**A table of crystals that contain oxygen with band gaps**

Here are 6 crystals that contain oxygen. We calculated their band gaps with PBE, using CP2K. Structures first, then these numbers. The structures were relaxed with r2SCAN. The mean atomic mass is just the formula, worked out. No calculation needed.

```
crystal	mean atomic mass (u)	band gap (eV)
ZrTiPb2O6 (R3m)	64.95	2.611
SnO2 (Fd-3m)	50.24	1.617
Ba2NbAlO6 (P4/mmm)	49.05	0.388
Zr3TiO8 (P4/mmm)	37.46	1.474
ZrTiO4 (P-4m2)	33.85	2.389
MgZnO2 (Cm)	30.42	1.785
```

Compare the mean atomic mass with the band gap. There's no clear pattern in this table. Split the table. The 3 crystals that contain zirconium have a mean band gap of 2.158 eV. The others have 1.263 eV. Which crystal has the largest band gap? That's ZrTiPb2O6, at 2.611 eV. The smallest belongs to Ba2NbAlO6, at 0.388 eV.

Band gaps from PBE are usually smaller than measured ones.